Here we give calculated Poisson's ratio and density for 10 crystals that contain zinc. All values come from PET-OMAD-S runs in UPET.

```
crystal,structure,Poisson's ratio,density (g/cm³)
Sr3Zn6Sb5As,P31m,0.351,5.800
ZnCd3TeSe3,P3m1,0.358,5.664
Zn2Cd2TeSe3,R3m,0.340,5.616
ZnCu2PbS4,Pmn2_1,0.353,5.439
Mg2ZnHgTe4,Cm,0.348,5.309
MgZnCdTe3,P3m1,0.336,5.088
Zn2Cd3Se2S3,Cm,0.344,5.085
Mg2Zn2CdSe5,I-4m2,0.347,4.568
ZnCd3P8,C222,0.277,4.330
Mg4ZnSb,R-3m,0.251,3.314
```

- The highest Poisson's ratio in the table belongs to ZnCd3TeSe3 (0.358), the lowest to Mg4ZnSb (0.251).
- Looking across the table, Poisson's ratio and density mostly move together, a higher Poisson's ratio usually meaning a higher density.
- Compare Mg2ZnHgTe4 and Zn2Cd2TeSe3: Mg2ZnHgTe4 has the higher Poisson's ratio, 0.348 against 0.340, yet its density of 5.309 g/cm³ is lower than the 5.616 g/cm³ found for Zn2Cd2TeSe3.
- Likewise, the density of Mg2Zn2CdSe5 is lower than that of MgZnCdTe3 (4.568 g/cm³ against 5.088 g/cm³), even though Mg2Zn2CdSe5 has the higher Poisson's ratio, 0.347 compared with 0.336.